# Results on density and formation energy for crystals of space group Cmmm that contain indium

Listed below are the density and formation energy of 9 crystals of space group Cmmm that contain indium. All values are calculated, with PET-MAD-S 1.6 as the method and UPET 0.3.1 as the program.

```
crystal   density (g/cm³)  formation energy (eV/atom)
InAg2Sn              8.90                       0.069
V5In                 7.03                       0.021
InCd                 7.92                       0.020
GaIn3P4              5.62                      -0.065
InTl2Cl3             6.21                      -1.110
Sc3InN4              5.45                      -1.646
InAsF4               3.98                      -1.874
Sc7InN8              4.91                      -1.938
Sc2InF9              3.09                      -3.791
```

Where the formation energy is higher, the density is usually higher too. The comparison of V5In with InCd runs against this tendency. Although the formation energy of V5In is higher, at 0.021 eV/atom compared with 0.020 eV/atom, its density of 7.03 g/cm³ is lower than the 7.92 g/cm³ of InCd. Taking separately the 3 crystals that contain scandium, one obtains a mean density of 4.48 g/cm³. The other crystals give a mean of 6.61 g/cm³.